### Crystals that contain tellurium: shear modulus, Debye temperature, density and volume per atom

Calculated shear modulus, Debye temperature, density and volume per atom of 10 crystals that contain tellurium are given below. Method: RPBE. Program: SIESTA.

```
crystal      structure  shear modulus (GPa)  elastic Debye temperature (K)  density (g/cm³)  volume per atom (Å³)
ZnTe          wurtzite                21.81                          216.6              5.2                  30.6
Hg4TeS3          P-4m2                16.26                          162.6              7.3                  29.2
Mg2TeS             R3m                15.12                          245.5              2.9                  29.8
MgTe       zinc blende                13.81                          200.4              3.5                  35.9
Cd2TeS             R3m                13.73                          174.8              4.9                  32.4
HgTe          wurtzite                13.72                          137.1              7.4                  36.9
ZnCd2Te2S         P3m1                12.82                          169.0              5.0                  32.2
CdTe          wurtzite                12.39                          152.4              5.3                  37.3
MgTe          wurtzite                11.95                          186.8              3.5                  35.9
CdTe       zinc blende                10.93                          143.7              5.2                  38.5
```

- Crystals with a higher shear modulus mostly have a smaller volume per atom.
- One exception: MgTe (zinc blende), with shear modulus 13.81 GPa, has a volume per atom of 35.9 Å³, while ZnCd2Te2S, with shear modulus 12.82 GPa, has 32.2 Å³. So MgTe (zinc blende) has the higher shear modulus but its volume per atom is larger.
- Of the crystals listed, ZnTe has the highest shear modulus and CdTe (zinc blende) the lowest.
- Of the crystals listed, 4 contain cadmium. Their mean shear modulus is 12.47 GPa, against 15.45 GPa for the others.